Listed below are the densities of states at the Fermi level of 17 crystals that contain oxygen. The numbers come from calculations with PBE as the method and VASP as the code. All calculations start from structures that were relaxed earlier with PBEsol. The mean atomic mass in the table is not a calculated result but follows directly from the formula.

| crystal | mean atomic mass (u) | DOS at the Fermi level (states/eV per atom) |
|---|---|---|
| Bi2TeO2 (I4/mmm) | 115.5 | 0.028 |
| VPb2BiO6 (P4/mmm) | 77.0 | 0.117 |
| VPb2AsO6 (P4/mmm) | 63.6 | 0.237 |
| Ba2VBiO6 (Pm) | 63.1 | 0.225 |
| Ti4In2SiO (P-3m1) | 58.1 | 0.808 |
| Ti4In2NO (P-3m1) | 56.4 | 0.718 |
| Ti4In2CO (P-3m1) | 56.1 | 0.545 |
| Ti4In2BO (P-3m1) | 56.0 | 0.580 |
| Ba2VSbO6 (Pm) | 54.3 | 0.192 |
| Sc2NbPbO6 (R32) | 48.6 | 0.604 |
| CdCu3O4 (Pm) | 45.9 | 0.603 |
| Ca2HfVO6 (P4/mmm) | 40.6 | 0.314 |
| V2CO (R-3m) | 32.5 | 0.523 |
| Ca2TiMoO6 (P4/mmm) | 32.0 | 0.239 |
| TiV3O6 (R3) | 29.7 | 0.619 |
| Ca2TiMnO6 (P4/mmm) | 27.9 | 0.061 |
| Ca2TiCrO6 (P4/mmm) | 27.6 | 0.322 |

The density of states at the Fermi level spans from 0.028 states/eV per atom for Bi2TeO2 to 0.808 states/eV per atom for Ti4In2SiO. In these data the mean atomic mass does not follow the density of states at the Fermi level in any evident way.